Calculated formation energy and volume per atom of crystals of space group P-3m1

The following table covers 9 crystals of space group P-3m1. The formation energy and volume per atom given there were calculated in VASP 6.6.1 with PW91. The mean atomic mass follows from the formula alone and was not calculated.

| crystal | formation energy (eV/atom) | mean atomic mass (u) | volume per atom (Å³) |
|---|---|---|---|
| AlCo2Si2 | -0.538 | 40 | 12.41 |
| ZrTiMo4N6 | -0.783 | 51 | 10.39 |
| WMoN2 | -0.355 | 77 | 10.17 |
| Cu2AuBi3 | 0.036 | 159 | 23.48 |
| CuAuSn2 | -0.120 | 124 | 21.59 |
| NbAl2Ru3 | -0.626 | 75 | 14.49 |
| TiAl | -0.156 | 37 | 16.91 |
| TiAg | 0.036 | 78 | 17.62 |
| Si2Sn | 0.205 | 58 | 24.90 |

The volume per atom is largest for Si2Sn and smallest for WMoN2, at 24.90 Å³ and 10.17 Å³. There is a general tendency for the formation energy to be higher where the volume per atom is larger. An exception can be seen in NbAl2Ru3, whose volume per atom (14.49 Å³) is larger than that of WMoN2 (10.17 Å³), while its formation energy (-0.626 eV/atom) is lower than that of WMoN2 (-0.355 eV/atom).